Using VASP at the PBE level, we obtained the mean nearest-neighbour distances of 11 crystals that contain aluminium, as listed below. Unlike the other columns, the mean atomic mass is obtained from the formula rather than from the calculations. It should be kept in mind that calculations of this kind say nothing about whether all of these crystals can be made. Several exist only on paper.

<table>
<tr><th>crystal</th><th>structure</th><th>mean nearest-neighbour distance (Å)</th><th>mean atomic mass (u)</th></tr>
<tr><td>Al5GaN6</td><td>P3m1</td><td>1.9108</td><td>24.06</td></tr>
<tr><td>Al5Ga2AsN8</td><td>P-42m</td><td>1.9338</td><td>28.83</td></tr>
<tr><td>LaTa2AlO8</td><td>P2</td><td>1.9656</td><td>54.65</td></tr>
<tr><td>AlGaIn2N4</td><td>Pmm2</td><td>1.9815</td><td>47.80</td></tr>
<tr><td>Sc3Al2InN6</td><td>P4mm</td><td>2.0956</td><td>32.31</td></tr>
<tr><td>Sc2AlInN4</td><td>Pmmm</td><td>2.1720</td><td>35.97</td></tr>
<tr><td>Al2Cu2SbPCl2</td><td>C2</td><td>2.2925</td><td>50.59</td></tr>
<tr><td>AlIn2SbP2</td><td>P3m1</td><td>2.5349</td><td>73.39</td></tr>
<tr><td>Al8Cu3Ir</td><td>C222</td><td>2.5485</td><td>49.89</td></tr>
<tr><td>NbMn2Al</td><td>Heusler</td><td>2.5953</td><td>57.44</td></tr>
<tr><td>La2Al4Ni3Ag3</td><td>Amm2</td><td>2.6442</td><td>73.79</td></tr>
</table>

There is a clear tendency for the mean atomic mass to be higher in crystals whose mean nearest-neighbour distance is larger. One departure from this trend involves Sc2AlInN4 and LaTa2AlO8: although the mean nearest-neighbour distance of Sc2AlInN4 is larger (2.1720 Å versus 1.9656 Å), its mean atomic mass, 35.97 u, is lower than that of LaTa2AlO8, 54.65 u. AlIn2SbP2 and Al8Cu3Ir have nearly the same mean nearest-neighbour distance (2.5349 Å and 2.5485 Å) but clearly different mean atomic masses (73.39 u and 49.89 u).